Calculated values of transverse speed of sound, Poisson's ratio and bulk modulus for crystals of 5 elements

For 10 crystals of 5 elements, I calculated the transverse speed of sound, Poisson's ratio and bulk modulus with PET-MAD-S 1.6 as implemented in UPET 0.3.1. The results are collected in the following table.

| crystal | transverse speed of sound (km/s) | Poisson's ratio | bulk modulus (GPa) |
|---|---|---|---|
| Cs2AgBiI5Br (I4mm) | 1.274 | 0.32 | 20 |
| Sr2Pb2Bi2AsCl3 (Cm) | 1.289 | 0.34 | 29 |
| Mg2ZnCd2Hg3Te8 (Cm) | 1.506 | 0.34 | 39 |
| Cs4Ca4SbAs2P (I4mm) | 1.815 | 0.26 | 20 |
| CdCu2SnSe2S2 (Pc) | 2.031 | 0.34 | 63 |
| AlInCu2W4O16 (C2) | 2.565 | 0.32 | 129 |
| Al7Ga2InSb6As4 (Pm) | 2.618 | 0.27 | 56 |
| ZrHfTiRuN4 (P2/m) | 3.682 | 0.28 | 248 |
| TaNbW2Si6Ge2 (Pc) | 3.988 | 0.16 | 168 |
| Zr3HfNbC3N2 (Imm2) | 4.374 | 0.22 | 234 |

As a rule, though with some exceptions, I find a higher transverse speed of sound for crystals whose bulk modulus is higher. This does not hold for Sr2Pb2Bi2AsCl3 and Cs4Ca4SbAs2P. Although the bulk modulus of Sr2Pb2Bi2AsCl3 is higher (29 GPa compared with 20 GPa), its transverse speed of sound of 1.289 km/s is lower than the 1.815 km/s of Cs4Ca4SbAs2P. Averaged over the 3 crystals that contain arsenic, the bulk modulus is 35 GPa. For the remaining crystals, the mean is 129 GPa.